**Formation energy, lattice parameter c and volume per atom for a set of crystals of space group P4mm that contain arsenic**

The following 10 crystals of space group P4mm that contain arsenic are listed with their formation energy, lattice parameter c and volume per atom, as calculated with PBEsol in the program Quantum ESPRESSO. The mean atomic mass in the table is not a result of the calculations but follows directly from the chemical formula.

```
crystal     formation energy (eV/atom)   c (Å)  mean atomic mass (u)  volume per atom (Å³)
Ru4AsP                           -0.12  5.8639                 85.03                 13.93
AlPt2Ir2As                       -0.19  6.0944                146.08                 15.37
AlAg2Ir2As                       -0.15  6.1933                117.01                 16.55
AlPd2Ir2As                       -0.30  6.2040                116.53                 15.35
Mn2Cu2PbAs                        0.23  6.2632                 86.52                 15.91
NaAsPI                           -0.21  6.2641                 63.95                 28.96
Mn2Cu2SbAs                        0.11  6.2878                 72.27                 15.23
Na2Mn2AsP                        -0.37  7.1846                 43.63                 16.84
Na2Mn2BiAs                       -0.07  7.3678                 73.29                 22.14
KNaMg2As2                        -0.64  7.4618                 43.42                 24.68
```

Among these crystals, the lattice parameter c is largest for KNaMg2As2 and smallest for Ru4AsP, at 7.4618 Å and 5.8639 Å respectively. On the whole, the crystals whose lattice parameter c is larger are those whose mean atomic mass is lower. The trend does not hold everywhere. Compared with Ru4AsP, AlAg2Ir2As has a larger lattice parameter c (6.1933 Å against 5.8639 Å), but its mean atomic mass is higher (117.01 u against 85.03 u).